## Calculated effective hole mass, linear thermal expansion coefficient at 300 K and formation energy of crystals that contain oxygen

The table lists effective hole mass, linear thermal expansion coefficient at 300 K and formation energy for 11 crystals that contain oxygen. All values were calculated with PBEsol in VASP 6.6.1.

```
crystal        structure  hole mass (mₑ)  linear thermal expansion at 300 K (×10⁻⁶/K)  formation energy (eV/atom)
Li2O        antifluorite             1.3                                         19.3                       −1.89
ZrSiO4          I4_1/amd             2.3                                          2.7                       −3.26
TiSi3O8             Cmmm             1.5                                          4.5                       −2.84
HfSO               P2_13             0.6                                          5.1                       −2.67
Mg3ZnO4               Cm             2.2                                          4.5                       −2.43
In2Cu3RhO6          C2/m             1.2                                          3.7                       −1.03
Hf3SnO8             Immm             1.8                                          2.7                       −3.15
Si3GeO8             Pmmm             1.3                                          4.5                       −2.54
KBrO3                R3m             1.3                                         49.3                       −0.76
BaSr3O4            Pm-3m             0.8                                         14.1                       −2.75
ZrHfSi2O8          I-4m2             2.4                                          2.8                       −3.29
```

Most pairs of crystals follow one pattern. The one with the larger linear thermal expansion coefficient at 300 K also has the higher formation energy. Compare BaSr3O4 and In2Cu3RhO6. The linear thermal expansion coefficient at 300 K is larger for BaSr3O4 (14.1 ×10⁻⁶/K) than for In2Cu3RhO6 (3.7 ×10⁻⁶/K). The formation energy is lower for BaSr3O4 (−2.75 eV/atom) than for In2Cu3RhO6 (−1.03 eV/atom).